Calculated maximum zone-centre phonon frequency without LO shift and Young's modulus of crystals that contain arsenic

Below are 10 crystals that contain arsenic with their maximum zone-centre phonon frequency without LO shift and Young's modulus, all computed with r2SCAN using the unnamed plane-wave code.

```
crystal               max. phonon at Γ, no LO shift (cm⁻¹)  Young's modulus (GPa)
Cu3AsS4 (I-42m)                                        331                  93.25
GaInAsN (I2_12_12_1)                                   514                 119.23
CdSnAs2 (I-42d)                                        226                  66.46
AlAs (zinc blende)                                     358                 112.61
SrNiWAs2 (I-4m2)                                       267                  67.06
AlAs (wurtzite)                                        368                 110.09
ZnCdAs4 (F222)                                         261                  68.04
Al2AsP (R3m)                                           422                 121.10
Al3AsP2 (Imm2)                                         436                 124.23
In2AsP (Pm)                                            323                  80.93
```

Of all entries, GaInAsN reaches the highest maximum zone-centre phonon frequency without LO shift, 514 cm⁻¹, while CdSnAs2 has the lowest maximum zone-centre phonon frequency without LO shift, 226 cm⁻¹. A higher Young's modulus generally goes with a higher maximum zone-centre phonon frequency without LO shift here, though not in every case. The tendency fails for AlAs (zinc blende) compared with AlAs (wurtzite). Its Young's modulus is higher (112.61 GPa against 110.09 GPa), but its maximum zone-centre phonon frequency without LO shift is lower (358 cm⁻¹ against 368 cm⁻¹).